Computed density of states near the Fermi level and work function across films that contain aluminium

Calculations with vdW-DF-cx in SIESTA 5.4.2 give the density of states near the Fermi level and work function shown here. The set holds 8 films that contain aluminium. Each crystal structure was first relaxed with PBE, then used in these calculations.

\begin{tabular}{lrrrr}
\hline
crystal & crystal structure & film & DOS within 0.2 eV of the Fermi level (states/eV per atom) & work function (eV) \\
\hline
Ti2AlGa(110) & Pmmm & 4.6 Å & 1.596 & 4.100 \\
Al4RuMo(100) & Cmmm & 9.1 Å & 0.861 & 4.231 \\
Al2NiRu(110) & P4/mmm & 4.2 Å & 0.734 & 4.692 \\
Ba3Al2Si2(010) & Immm & 10.2 Å & 0.630 & 1.288 \\
TiAl2(001) & I4\_1/amd & 18.2 Å & 0.457 & 4.032 \\
Al4CuIr(100) & I422 & 6.1 Å & 0.395 & 4.214 \\
Al4P2S3(11-20) & P-6m2 & 11.3 Å & 0.166 & 4.761 \\
Al4SiC2(11-20) & R-3m & 8.9 Å & 0.074 & 4.008 \\
\hline
\end{tabular}

Al4P2S3(11-20) has the largest work function in the table, at 4.761 eV. Ba3Al2Si2(010) has the smallest work function, at 1.288 eV. Work function and density of states near the Fermi level do not follow each other in any clear way in this set.